### The mean nearest-neighbour distance, effective electron mass and density of crystals of space group P4/mmm

We calculate the mean nearest-neighbour distance, effective electron mass and density of 9 crystals of space group P4/mmm with LDA, using VASP, and collect the values in the table below.

```
crystal     mean nearest-neighbour distance (Å)  electron mass (mₑ)  density (g/cm³)
BaSrHf2O6                                 2.206                0.45              8.2
KLaHf2O6                                  2.181                0.54              7.9
Mg2ZrSnO6                                 2.157                0.26              4.6
Ba2TiSnO6                                 2.151                0.40              6.8
ZrTi2Pb3O9                                2.111                0.69              8.4
SrTi2PbO6                                 2.094                0.58              6.9
InPb2PO6                                  2.010                0.30              9.0
YAl5N6                                    1.963                0.12              4.5
MoTeO6                                    1.876                0.24              5.0
```

The effective electron mass and the density largely go together: a larger effective electron mass usually comes with a higher density. SrTi2PbO6 and InPb2PO6 go against this tendency: SrTi2PbO6 has the larger effective electron mass (0.58 mₑ against 0.30 mₑ), yet its density is lower (6.9 g/cm³ against 9.0 g/cm³). As LDA usually underestimates volumes slightly, the densities it gives are a little high. Calculations of this kind do not show whether all of these crystals can be made, and some of them exist only on paper.